Calculated values only: transverse speed of sound and density of 9 crystals that contain phosphorus, obtained with MACE at the MACE-MPA-0+D3(BJ) level.

| crystal | structure | transverse speed of sound (km/s) | density (g/cm³) |
|---|---|---|---|
| Al2B3PN4 | Imm2 | 5.9 | 3.31 |
| Al4GaIn5P10 | Pm | 3.1 | 3.84 |
| Ga3BP4 | R3m | 3.3 | 3.98 |
| Al2GaSbAsP | P1 | 2.9 | 4.14 |
| Ga3In3AsP5 | Cm | 2.7 | 4.61 |
| Al2In2Sb3P | Pmm2 | 2.1 | 4.86 |
| In4AsP3 | Amm2 | 2.3 | 4.90 |
| In4SbP3 | P-43m | 2.2 | 5.00 |
| Al2In2Bi3P | Pmm2 | 1.5 | 6.28 |

A higher transverse speed of sound tends to come with a lower density in this set. Ga3BP4 and Al4GaIn5P10 go against this: Ga3BP4 has the higher transverse speed of sound (3.3 km/s against 3.1 km/s), yet its density is higher, 3.98 g/cm³ against 3.84 g/cm³. The 6 crystals that contain indium have a mean density of 4.92 g/cm³. The others average 3.81 g/cm³.